## Defect formation energy and maximum shift of a host atom in a set of point defects in crystals that contain aluminium

This table collects PET-MAD-S 1.6 results for the defect formation energy and maximum shift of a host atom of 11 point defects in crystals that contain aluminium. I performed the calculations with UPET 0.3.1.

```
crystal        crystal structure                                                       defect  defect formation energy (eV)  max. shift of a host atom (Å)
Al2Ga3Sb4As                 Imm2  Ga-on-Al antisite (next to 2 As and 2 Sb), cell of 50 atoms                           0.2                           0.01
Al7Cu                       P2/m                                 Cu vacancy, cell of 31 atoms                           0.8                           0.05
Sc3Al2N5                    C2/m            Al-on-Sc antisite (site 1 of 2), cell of 30 atoms                           1.7                           0.10
AlGa2As3                    P3m1                            Li interstitial, cell of 37 atoms                          -0.5                           0.10
Al3In3Sb2AsP3               Pmm2   In-on-Al antisite (next to 3 P and 1 Sb), cell of 48 atoms                           0.4                           0.17
Al3Pt2                     P-3m1                             H interstitial, cell of 31 atoms                           0.7                           0.20
Al3Ga4Sb7                     Cm            Sb-on-Ga antisite (site 4 of 4), cell of 42 atoms                           1.6                           0.21
BaSrAl2As2                    Pm                                 Ba vacancy, cell of 23 atoms                           2.7                           0.29
Ti3Al2Mo                   P-3m1                                 Al vacancy, cell of 53 atoms                           2.3                           0.30
AlNi                   CsCl type                             B interstitial, cell of 33 atoms                           3.0                           0.40
Al4Ga4Sb5As3                  Cm                   Ga vacancy (site 2 of 4), cell of 31 atoms                           2.7                           0.54
```

- Crystals with a larger maximum shift of a host atom tend to have a higher defect formation energy as well.
- An exception: the H interstitial in Al3Pt2 has a larger maximum shift of a host atom than the Al-on-Sc antisite in Sc3Al2N5 (0.20 Å against 0.10 Å), yet its defect formation energy of 0.7 eV is lower than the 1.7 eV of the Al-on-Sc antisite in Sc3Al2N5.
- At the upper end of the maximum shift of a host atom values lies the Ga vacancy in Al4Ga4Sb5As3 with 0.54 Å. At the lower end lies the Ga-on-Al antisite in Al2Ga3Sb4As with 0.01 Å.

All defects are neutral, and their energies refer to atoms exchanged with the pure elements.